I calculated the longitudinal speed of sound and elastic constant C12 of 17 crystals of four elements with PBEsol in the unnamed plane-wave code. The results are in the table.

| crystal | longitudinal speed of sound (km/s) | C12 (GPa) |
|---|---|---|
| HfTiCO (P4/mmm) | 6.86 | 231.90 |
| TaIrWMo (F-43m) | 4.89 | 259.38 |
| HfV3CN3 (P4mm) | 7.74 | 235.09 |
| TiMoCN (P4mm) | 8.65 | 288.46 |
| GaInAsP (R3m) | 4.72 | 40.98 |
| Li4Ag2PbBi (R3m) | 3.13 | 31.04 |
| TlAgHg2Te4 (I-42m) | 2.83 | 36.49 |
| In5SbAsP3 (R3m) | 4.23 | 40.94 |
| Zn4SiSnO8 (I-4) | 5.53 | 106.75 |
| BeAl2SiAs4 (I-42m) | 5.95 | 53.34 |
| Zn4TeSe2S (P3m1) | 4.34 | 45.91 |
| HfZn4SiO8 (I-4) | 5.34 | 112.50 |
| TaMoCS (P3m1) | 6.76 | 151.39 |
| NbRuMoC (P-6m2) | 6.75 | 162.86 |
| K3NaS2O8 (P-3m1) | 4.78 | 24.58 |
| TiTaIrMo (F-43m) | 5.47 | 146.54 |
| Mg2SiGeO6 (R3) | 8.73 | 143.01 |

There is a tendency for the elastic constant C12 to be higher in crystals whose longitudinal speed of sound is higher. An exception is Mg2SiGeO6: its longitudinal speed of sound is higher than that of TaIrWMo (8.73 km/s against 4.89 km/s), yet its elastic constant C12 is lower (143.01 GPa against 259.38 GPa).

K3NaS2O8 is another exception. Its longitudinal speed of sound is higher than that of In5SbAsP3 (4.78 km/s against 4.23 km/s), yet its elastic constant C12 is lower (24.58 GPa against 40.94 GPa). The mean longitudinal speed of sound is 7.35 km/s for the 5 crystals that contain carbon and 5.00 km/s for the remainder. The longitudinal speed of sound is highest for Mg2SiGeO6 (8.73 km/s) and lowest for TlAgHg2Te4 (2.83 km/s).

Whether each of these crystals can actually be made is not something these calculations show. Some are known only on paper.